### Results for point defects in crystals that contain molybdenum: change in volume per atom and distance to the site's neighbours

The table below lists the change in volume per atom and distance to the site's neighbours of 10 point defects in crystals that contain molybdenum, calculated with rVV10 in the unnamed code.

| crystal | crystal structure | defect | change in volume (%) | mean distance to neighbours (Å) |
|---|---|---|---|---|
| Mo2TeSeS2 | P3m1 | N-doped, cell of 36 atoms | -1.05 | 2.01 |
| MoO3 | P2_1/m | 16.7% F | 0.48 | 2.02 |
| WMo3O12 | Pm | 8.33% P | 10.02 | 2.28 |
| WMo2Te4Se2 | P3m1 | P-doped, cell of 63 atoms | -0.51 | 2.41 |
| Mo2Te3S | Cm | 8.33% P | -2.51 | 2.44 |
| MoTeS | R3m | 14.3% As | 0.05 | 2.58 |
| WMoTe3S | P3m1 | Hf-doped, cell of 24 atoms | 2.35 | 2.71 |
| WMo3Te8 | P-6m2 | 12.5% Sb | -1.31 | 2.83 |
| Mo2Te3Se | P3m1 | Bi-doped, cell of 36 atoms | -0.08 | 2.91 |
| TiWMo2Te8 | Imm2 | Bi-doped, cell of 24 atoms | 0.23 | 3.01 |

Within this set, the distance to the site's neighbours does not follow the change in volume per atom in any clear way. Among these crystals, Bi-doped TiWMo2Te8 has the largest distance to the site's neighbours, at 3.01 Å, and N-doped Mo2TeSeS2 the smallest, at 2.01 Å.